### Films with (11-20) faces that contain nitrogen: density of states near the Fermi level and work function

For 8 films with (11-20) faces that contain nitrogen, the density of states near the Fermi level and work function were calculated with r2SCAN, using VASP, and are listed in the table. Before these calculations, all structures were relaxed with PBEsol.

\begin{tabular}{lrrrr}
\hline
crystal & crystal structure & film & DOS within 0.2 eV of the Fermi level (states/eV per atom) & work function (eV) \\
\hline
Nb2CN(11-20) & P3m1 & 4.9 Å & 0.33 & 3.770 \\
TaWN2(11-20) & P3m1 & 4.5 Å & 0.32 & 3.351 \\
TiNb3CN3(11-20) & R3m & 6.2 Å & 0.51 & 3.497 \\
HfMoN2(11-20) & P-6m2 & 4.5 Å & 0.55 & 3.736 \\
TaNb3N4(11-20) & P-6m2 & 4.4 Å & 0.62 & 4.106 \\
TaN(11-20) & – & 7 Å, Ta at the surface & 0.49 & 4.552 \\
Ba4Ca6N5(11-20) & – & 9 Å, Ba at the surface & 0.32 & 2.017 \\
Hf4CN3(11-20) & R-3m & 6.4 Å & 0.41 & 3.420 \\
\hline
\end{tabular}

Crystals with a larger work function tend to have a higher density of states near the Fermi level as well. For Nb2CN(11-20) and TiNb3CN3(11-20), the relation is reversed. The work function of Nb2CN(11-20) is larger (3.770 eV against 3.497 eV), but its density of states near the Fermi level is lower (0.33 states/eV per atom against 0.51 states/eV per atom). Compare Nb2CN(11-20) (work function 3.770 eV, density of states near the Fermi level 0.33 states/eV per atom) with HfMoN2(11-20) (work function 3.736 eV, density of states near the Fermi level 0.55 states/eV per atom): the first property is nearly equal, the second is not.